The table lists the electron affinity, ionisation energy and minimum direct gap of 9 films that contain phosphorus, calculated with PBE in VASP 6.6.1.

```
crystal          crystal structure                    film  electron affinity (eV)  ionisation energy (eV)  minimum direct gap (eV)
Al2InP3(11-20)                P3m1                   4.0 Å                     3.7                   5.847                      2.2
Ga5As3P2(11-20)                R3m                   4.0 Å                     3.7                   5.362                      1.8
P2Te3(010)                    Pnma                   3.8 Å                     3.8                   5.001                      1.3
GaIn2As2P(100)                Imm2                   8.4 Å                     4.0                   4.982                      1.0
Ga2In3P5(100)                I-4m2                   6.1 Å                     4.7                   5.159                      1.0
ZnP2(001)                   P2_1/c                   3.7 Å                     4.5                   5.362                      0.9
B3P2N(110)                       –  10 Å, N at the surface                     4.2                   4.917                      0.7
Al2PN(11-20)                  P3m1                  15.7 Å                     4.4                   4.927                      0.5
BaGaCuP2(100)                I-4m2                   4.0 Å                     3.4                   3.829                      0.5
```

Although P2Te3(010) and Al2PN(11-20) share almost the same ionisation energy (5.001 eV, 4.927 eV), their minimum direct gaps differ clearly, at 1.3 eV and 0.5 eV. Crystals with a higher ionisation energy tend to have a larger minimum direct gap as well. ZnP2(001) departs from this trend: its ionisation energy of 5.362 eV exceeds the 5.001 eV of P2Te3(010), yet its minimum direct gap of 0.9 eV is smaller than the 1.3 eV of P2Te3(010).